**Calculated distance to the site's neighbours and maximum gap near the Fermi level for point defects in crystals that contain fluorine**

For 18 point defects in crystals that contain fluorine, we calculated the distance to the site's neighbours and maximum gap near the Fermi level with r2SCAN, using the unnamed code. The results are collected in the following table.

| crystal | crystal structure | defect | mean distance to neighbours (Å) | max. gap near the Fermi level (eV) |
|---|---|---|---|---|
| KNaMg2F6 | P4/mmm | Rb-doped, cell of 40 atoms | 2.849 | 7.61 |
| BaAgSeF | P4/nmm | Rb-doped, cell of 32 atoms | 2.794 | 1.79 |
| RbMgF3 | cubic perovskite | 25% Sr | 2.790 | 7.63 |
| CaF2 | fluorite | Te-doped, cell of 24 atoms | 2.539 | 2.93 |
| Ag3SO4F | P-43m | Cd-doped, cell of 36 atoms | 2.324 | 1.02 |
| HfNF | half-Heusler | Y-doped, cell of 48 atoms | 2.322 | 4.19 |
| CdPtF6 | R-3 | Au-doped, cell of 32 atoms | 2.268 | 1.75 |
| KZnF3 | cubic perovskite | Cd-doped, cell of 40 atoms | 2.169 | 4.40 |
| GaF3 | R-3c | Hg-doped, cell of 32 atoms | 2.146 | 4.29 |
| InF3 | R-3c | 12.5% Sn | 2.073 | 4.41 |
| BaMgF4 | Cmc2_1 | Zn-doped, cell of 24 atoms | 2.038 | 6.77 |
| Li4Co3OF8 | Cm | Mn-doped, cell of 48 atoms | 2.026 | 0.44 |
| LiF | rock salt | O-doped, cell of 54 atoms | 2.023 | 8.38 |
| ZrZnF6 | Fm-3m | 16.7% O | 2.017 | 5.35 |
| Y4As3F3 | P2/m | 16.7% O | 1.988 | 0.33 |
| MnNiF6 | R-3 | Sn-doped, cell of 32 atoms | 1.964 | 1.74 |
| MgInAg2F7 | Imma | Al-doped, cell of 44 atoms | 1.816 | 1.87 |
| GaInF6 | R-3 | Si-doped, cell of 32 atoms | 1.713 | 5.14 |

The maximum gap near the Fermi level is largest for O-doped LiF (8.38 eV) and smallest for Y4As3F3 with 16.7% O (0.33 eV). If you sort the crystals by distance to the site's neighbours, the maximum gap near the Fermi level does not rise or fall in any clear pattern. Compare O-doped LiF and Y4As3F3 with 16.7% O: with a distance to the site's neighbours of 2.023 Å and 1.988 Å, they are very close, yet the maximum gap near the Fermi level is 8.38 eV for one and 0.33 eV for the other.